Here we compare minimum direct gap and volume per atom for 14 crystals of three elements. The values come from calculations with optB88-vdW, run in SIESTA 5.4.2. Unlike the other values, the mean atomic mass is not computed. It is read off the formula.

| crystal | structure | minimum direct gap (eV) | mean atomic mass (u) | volume per atom (Å³) |
|---|---|---|---|---|
| Mg3HgTe4 | P-43m | 1.3 | 97.99 | 35.0 |
| ZrHfO4 | I-4m2 | 4.1 | 55.62 | 14.4 |
| Si3Ge3N8 | Imm2 | 1.9 | 29.59 | 9.5 |
| K2MgCl4 | I4/mmm | 5.2 | 34.90 | 26.8 |
| InAgBr2 | P-3m1 | 1.9 | 95.62 | 29.2 |
| SnPbO3 | cubic perovskite | 1.4 | 74.78 | 14.3 |
| Ga3AlN4 | Cm | 2.2 | 36.52 | 11.6 |
| Si2CO6 | C2 | 6.3 | 18.24 | 10.2 |
| GaInN2 | R-3m | 0.3 | 53.14 | 11.7 |
| MgCN2 | R-3m | 4.6 | 16.08 | 11.1 |
| NaNbN2 | R-3m | 1.2 | 35.98 | 12.1 |
| KH2N | P4_2/ncm | 2.6 | 13.78 | 12.4 |
| NaBiO3 | R-3 | 0.9 | 55.99 | 15.1 |
| Rb2Zr2O5 | P4/mmm | 1.8 | 48.15 | 16.9 |

As a rule, a higher mean atomic mass goes with a larger volume per atom. Some crystals may not follow it. Not every crystal fits. SnPbO3 has a higher mean atomic mass than K2MgCl4 (74.78 u against 34.90 u), but a smaller volume per atom (14.3 Å³ against 26.8 Å³).